## Density of states near the Fermi level and volume per atom in crystals that contain tantalum

The density of states near the Fermi level and volume per atom shown here were calculated for 19 crystals that contain tantalum with SIESTA at the LDA level.

| crystal | structure | DOS within 0.2 eV of the Fermi level (states/eV per atom) | volume per atom (Å³) |
|---|---|---|---|
| TiTa2VSi4 | Pmm2 | 0.462 | 14.4 |
| TaRuN2 | P3m1 | 0.371 | 12.1 |
| HfTaN2 | P-6m2 | 0.306 | 10.6 |
| TaNbC2 | C2/m | 0.343 | 10.9 |
| Ta2Nb3C2N3 | Amm2 | 0.471 | 10.7 |
| TaMoSe2S2 | P3m1 | 0.442 | 18.9 |
| TaNb3As2N2 | Pmm2 | 0.237 | 13.7 |
| Zr2TiTaSi4 | Pmm2 | 0.448 | 16.1 |
| TaW4 | C2/m | 0.385 | 15.7 |
| TaW2 | Fmmm | 0.427 | 15.9 |
| HfTa2W2C5 | C2/m | 0.317 | 10.7 |
| Ta2W | P-3m1 | 0.899 | 16.5 |
| ZrTaCN | R3m | 0.294 | 11.3 |
| Ta3VC4 | Pmmm | 0.381 | 10.3 |
| HfTa3CN3 | Pm-3m | 0.376 | 10.6 |
| TiTaV2Ge2 | P4mm | 0.443 | 14.5 |
| TaCo6Mo | P-6m2 | 0.938 | 11.0 |
| TaSn2Se6 | P-3m1 | 0.268 | 23.2 |
| Ta3NbC4 | Pmm2 | 0.786 | 11.1 |

The volume per atom ranges from 10.3 Å³ for Ta3VC4 to 23.2 Å³ for TaSn2Se6. Volume per atom and density of states near the Fermi level do not appear to be linked in any clear way here.